# Data on crystals of space group Pmmm: bulk modulus, shear modulus and maximum zone-centre phonon frequency without LO shift

The following data cover 11 crystals of space group Pmmm. Their bulk modulus, shear modulus and maximum zone-centre phonon frequency without LO shift were calculated with SevenNet-0, using SevenNet 0.13.0. The mean atomic mass requires no calculation, being determined by the formula.

```
crystal,bulk modulus (GPa),shear modulus (GPa),mean atomic mass (u),"max. phonon at Γ, no LO shift (cm⁻¹)"
CdPb3S4,54.5,23.2,107.8,252.04
Ni2PdPt,216.9,63.2,104.7,227.08
FeCoPdIr,156.0,52.8,103.4,191.79
MnNiPtRu,197.7,64.6,102.4,217.20
FeCoNiPd,139.7,48.9,70.0,223.77
Fe2Ni5Cu,166.2,51.3,58.6,276.69
Fe2Co3Ni3,155.0,52.8,58.1,260.89
Nb4CN3,295.3,69.1,53.2,589.70
IrRu2MoO8,253.6,61.1,51.5,648.39
BaSrTiSnO6,152.6,89.8,48.8,721.98
Sr3HfF10,75.7,30.8,45.1,524.72
```

- Of the crystals listed, BaSrTiSnO6 has the highest maximum zone-centre phonon frequency without LO shift (721.98 cm⁻¹) and FeCoPdIr the lowest maximum zone-centre phonon frequency without LO shift (191.79 cm⁻¹).
- The maximum zone-centre phonon frequencies without LO shift and mean atomic masses broadly run in opposite directions: crystals with a higher maximum zone-centre phonon frequency without LO shift mostly show a lower mean atomic mass.
- Compare CdPb3S4 with MnNiPtRu: the maximum zone-centre phonon frequency without LO shift is 252.04 cm⁻¹ for CdPb3S4 and 217.20 cm⁻¹ for MnNiPtRu, so higher for CdPb3S4, whereas the mean atomic mass of CdPb3S4, 107.8 u, is higher than that of MnNiPtRu, 102.4 u.
- Compare Ni2PdPt and FeCoNiPd: the maximum zone-centre phonon frequency without LO shift differs little (227.08 cm⁻¹ against 223.77 cm⁻¹), while the mean atomic mass differs markedly (104.7 u against 70.0 u).
- Averaged over the 5 crystals that contain nickel, the maximum zone-centre phonon frequency without LO shift is 241.13 cm⁻¹. For the others the mean is 488.10 cm⁻¹.